**Density and volume per atom of crystals of four elements**

The table summarizes the density and volume per atom computed for 18 crystals of four elements, using the PBE method as implemented in VASP. The mean atomic mass is not a calculated result but follows directly from the chemical formula.

```
crystal      structure  mean atomic mass (u)  density (g/cm³)  volume per atom (Å³)
In3CuAg2Au9       P3m1                 159.8             12.8                 20.75
AlCuPtRu2         I4mm                  97.5             11.8                 13.74
Au3Pb2Sb3O8        R32                  93.7              9.7                 15.96
TiPdPt2Si4          Pm                  82.1              8.8                 15.42
Zr3HfC2N2         Cmmm                  63.0              8.4                 12.47
HfTi2PbO6       P4/mmm                  57.7              8.2                 11.76
HgPb4Te4Se         R3m                 161.9              8.0                 33.40
Ti2Ni2SiGe      P2_1/m                  52.3              6.4                 13.63
Co2PdIrSi8      P4/mmm                  53.4              6.2                 14.32
In4TeSeO4         C2/m                  73.0              6.1                 19.71
LaFePO          P4/nmm                  60.4              6.1                 16.42
AlIn5As2N4          Cm                  67.2              6.0                 18.62
HfSi3Ge2C2        P3m1                  54.0              6.0                 14.98
SiGe2Sn3C2        Cmm2                  69.2              5.6                 20.39
MnZn3Cd2O6        P3m1                  47.7              5.6                 14.05
CaMnFeP2         I-4m2                  42.6              4.8                 14.80
Cs2AlCuI6       P4/mmm                 111.8              4.7                 39.17
InCuC2O6           R-3                  29.8              4.5                 10.94
```

The upper end of the volume per atom range is occupied by Cs2AlCuI6 (39.17 Å³) and the lower end by InCuC2O6 (10.94 Å³). A larger volume per atom is generally accompanied by a higher mean atomic mass, although the trend is not strict. One counterexample is found in LaFePO, whose volume per atom is larger than that of AlCuPtRu2 (16.42 Å³ against 13.74 Å³) while its mean atomic mass is lower (60.4 u against 97.5 u). Averaged over the 3 crystals that contain aluminium, the volume per atom amounts to 23.84 Å³. The average over the rest of the table is 16.60 Å³. In3CuAg2Au9 and SiGe2Sn3C2 have nearly the same volume per atom (20.75 Å³ and 20.39 Å³) but clearly different mean atomic masses (159.8 u and 69.2 u).